Here you find 12 films that contain arsenic, each with its electron affinity and ionisation energy. These numbers come from WC calculations run in SIESTA. The crystal structures had been relaxed with PBEsol before these calculations.

```json
[
  {"crystal": "AlIn2As3(010)", "crystal structure": "Imm2", "film": "12.6 Å", "electron affinity (eV)": 3.886, "ionisation energy (eV)": 4.927},
  {"crystal": "BaCa2As2(100)", "crystal structure": "Cmc2_1", "film": "6.9 Å", "electron affinity (eV)": 2.674, "ionisation energy (eV)": 2.973},
  {"crystal": "GaIn2SbAs2(11-20)", "crystal structure": "P3m1", "film": "4.3 Å", "electron affinity (eV)": 3.571, "ionisation energy (eV)": 5.042},
  {"crystal": "Ca4As2O(100)", "crystal structure": "I4/mmm", "film": "4.5 Å", "electron affinity (eV)": 1.149, "ionisation energy (eV)": 2.814},
  {"crystal": "Ti2Rh2AsP(110)", "crystal structure": "–", "film": "8 Å, P at the surface", "electron affinity (eV)": 3.635, "ionisation energy (eV)": 3.692},
  {"crystal": "BaCdAsF(100)", "crystal structure": "P4/nmm", "film": "13.1 Å", "electron affinity (eV)": 2.253, "ionisation energy (eV)": 3.394},
  {"crystal": "InAs(110)", "crystal structure": "zinc blende", "film": "6.5 Å", "electron affinity (eV)": 4.476, "ionisation energy (eV)": 4.886},
  {"crystal": "Ga3Sb2As(100)", "crystal structure": "Imm2", "film": "4.2 Å", "electron affinity (eV)": 3.683, "ionisation energy (eV)": 4.880},
  {"crystal": "GaAlAs2(11-20)", "crystal structure": "P3m1", "film": "6.0 Å", "electron affinity (eV)": 4.462, "ionisation energy (eV)": 5.312},
  {"crystal": "Al3Ga2InAs6(010)", "crystal structure": "Cm", "film": "18.3 Å", "electron affinity (eV)": 4.167, "ionisation energy (eV)": 5.046},
  {"crystal": "AlGa4AsP4(11-20)", "crystal structure": "R3m", "film": "3.9 Å", "electron affinity (eV)": 3.682, "ionisation energy (eV)": 5.519},
  {"crystal": "In3SbAsP(010)", "crystal structure": "Cm", "film": "8.7 Å", "electron affinity (eV)": 3.707, "ionisation energy (eV)": 4.816}
]
```

Crystals with a higher ionisation energy mostly have a larger electron affinity as well. An exception: AlGa4AsP4(11-20) has an ionisation energy of 5.519 eV and InAs(110) one of 4.886 eV, so the ionisation energy of AlGa4AsP4(11-20) is higher. Even so, the electron affinity of AlGa4AsP4(11-20) (3.682 eV) is smaller than that of InAs(110) (4.476 eV). Averaged over the 4 crystals that contain aluminium, the electron affinity is 4.049 eV. For the remaining crystals the mean is 3.143 eV.